**Maximum gap near the Fermi level and defect formation energy of point defects in crystals that contain tungsten**

Below are the maximum gap near the Fermi level and defect formation energy of 11 point defects in crystals that contain tungsten. The calculations used PBE+D3(BJ) as implemented in GPAW 26.7.0.

| crystal | crystal structure | defect | max. gap near the Fermi level (eV) | defect formation energy (eV) |
|---|---|---|---|---|
| WMo3Se8 | Pmm2 | Se vacancy (site 4 of 4), cell of 23 atoms | 0.472 | 3.2 |
| WMoS4 | P-6m2 | S-on-Mo antisite, cell of 24 atoms | 0.277 | 5.9 |
| W4TeSe7 | P3m1 | Se interstitial, cell of 37 atoms | 0.579 | 2.2 |
| WMoTe2Se2 | P3m1 | Te-on-Se antisite (next to 3 Mo), cell of 24 atoms | 0.576 | 0.6 |
| WMo3Se2S6 | P3m1 | Se-on-S antisite (site 4 of 6), cell of 36 atoms | 0.361 | 0.6 |
| WMoO4 | P-6m2 | Mo-on-W antisite, cell of 24 atoms | 0.482 | 0.0 |
| W2Mo2Se5S3 | Pm | Se vacancy (site 2 of 5), cell of 23 atoms | 0.233 | 3.1 |
| W3MoS8 | Pmm2 | Mo-on-W antisite (site 1 of 3), cell of 24 atoms | 0.795 | −0.2 |
| WMoSe3S | Cm | Se interstitial, cell of 25 atoms | 0.312 | 3.2 |
| WMoSe4 | P-6m2 | W-on-Mo antisite, +0.75% biaxial strain in the (0001) plane, cell of 24 atoms | 0.781 | 0.3 |
| W2Se3S | Pmn2_1 | S interstitial, cell of 25 atoms | 0.686 | 2.3 |

- Compared pair by pair, the crystal whose maximum gap near the Fermi level is larger usually has the lower defect formation energy.
- The S interstitial in W2Se3S and the Mo-on-W antisite in WMoO4 go against this tendency. The S interstitial in W2Se3S has the larger maximum gap near the Fermi level (0.686 eV against 0.482 eV), yet its defect formation energy is higher: 2.3 eV against 0.0 eV.
- The maximum gap near the Fermi level is largest for the Mo-on-W antisite in W3MoS8, at 0.795 eV, and smallest for the Se vacancy in W2Mo2Se5S3, at 0.233 eV.

All defects here are neutral, and their energies are for atoms exchanged with the pure elements.